## Crystals of space group Cmmm that contain silver: density of states near the Fermi level, mean nearest-neighbour distance and maximum zone-centre phonon frequency without LO shift

Here we list density of states near the Fermi level, mean nearest-neighbour distance and maximum zone-centre phonon frequency without LO shift for 6 crystals of space group Cmmm that contain silver. The calculations used PBEsol and were run in VASP. The column for mean atomic mass is taken from the formula. No calculation was needed for it.

\begin{tabular}{lrrrr}
\hline
crystal & DOS within 0.2 eV of the Fermi level (states/eV per atom) & mean nearest-neighbour distance (Å) & mean atomic mass (u) & max. phonon at Γ, no LO shift (cm⁻¹) \\
\hline
In3Ni2Ag & 0.50 & 2.644 & 95 & 235.6 \\
AgRu3 & 1.34 & 2.696 & 103 & 253.2 \\
AgMo & 0.67 & 2.631 & 102 & 211.1 \\
Ni3Ag & 1.46 & 2.563 & 71 & 299.0 \\
AgMo3 & 0.66 & 2.692 & 99 & 254.7 \\
Al3Ag & 0.35 & 2.827 & 47 & 328.1 \\
\hline
\end{tabular}

The highest maximum zone-centre phonon frequency without LO shift belongs to Al3Ag (328.1 cm⁻¹). The lowest maximum zone-centre phonon frequency without LO shift belongs to AgMo (211.1 cm⁻¹). Sorting by mean atomic mass roughly reverses the order by maximum zone-centre phonon frequency without LO shift. Crystals with a higher mean atomic mass mostly have a lower maximum zone-centre phonon frequency without LO shift. One exception is AgRu3. It has a higher mean atomic mass than In3Ni2Ag (103 u against 95 u), but its maximum zone-centre phonon frequency without LO shift is higher (253.2 cm⁻¹ against 235.6 cm⁻¹).